For 8 crystals of space group Fm-3m that contain iodine, the formation energy, density and lattice parameter a were calculated with PBEsol, using VASP. The values are collected below.

```
crystal   formation energy (eV/atom)  density (g/cm³)   a (Å)
RbPb2IO6                       −0.84              7.5   8.634
Rb2PtI6                        −0.99              5.4  11.144
Cs2VPbI6                       −1.08              5.1  11.846
K2PtI6                         −0.95              5.1  11.061
K2LuAuI6                       −1.19              5.0  11.714
K2LuCuI6                       −1.24              4.8  11.446
K2LuAgI6                       −1.29              4.6  11.720
K3LaI6                         −1.55              3.3  12.742
```

The formation energy and the density tend to go together. A higher formation energy usually comes with a higher density. This does not hold for K2PtI6 against Rb2PtI6. With −0.95 eV/atom its formation energy is higher than the −0.99 eV/atom of Rb2PtI6, but its density is lower: 5.1 g/cm³ compared with 5.4 g/cm³.